Calculations with PET-OMat-S in UPET provided the Young's modulus, longitudinal speed of sound and mean nearest-neighbour distance of the 18 crystals that contain tungsten listed here.

```
crystal,structure,Young's modulus (GPa),longitudinal speed of sound (km/s),mean nearest-neighbour distance (Å)
WO3,ReO3 type,315.66,7.591,1.9286
CrW2MoN4,Cm,523.21,7.129,2.1131
NbW2CN2,P-6m2,550.07,7.037,2.2050
TaW2N3,R32,428.91,6.059,2.2139
Hf5WMo2N8,Pm,468.44,6.505,2.2228
WSnS4,Imma,56.24,3.549,2.4513
TiNi4W,F-43m,248.86,5.659,2.4897
Co4Ni3W,P-4m2,260.36,5.601,2.4981
Nb2W2As3P5,Cm,231.49,5.823,2.5003
Co3Cu3W2,Amm2,208.74,5.065,2.5090
Ti2VMn4W,R-3m,245.99,6.141,2.5267
Cu4W,I4/m,93.65,4.328,2.5423
WMoSi4,P2,323.92,6.884,2.5668
TiNi3Ru3W,Pmm2,299.76,5.912,2.6136
Hf2W3Si10,C2/m,267.34,5.917,2.6189
AlWMo,I4mm,210.79,5.245,2.6996
IrRuWMo,Pmmm,373.91,5.596,2.7569
NbW,Cmmm,169.51,4.817,2.8018
```

Crystals with a higher Young's modulus mostly have a higher longitudinal speed of sound as well. IrRuWMo does not follow this tendency: its Young's modulus is higher than that of Ti2VMn4W (373.91 GPa compared with 245.99 GPa), yet its longitudinal speed of sound is lower (5.596 km/s compared with 6.141 km/s). A mean Young's modulus of 492.66 GPa is found for the 4 crystals that contain nitrogen, against 236.16 GPa for the remaining ones.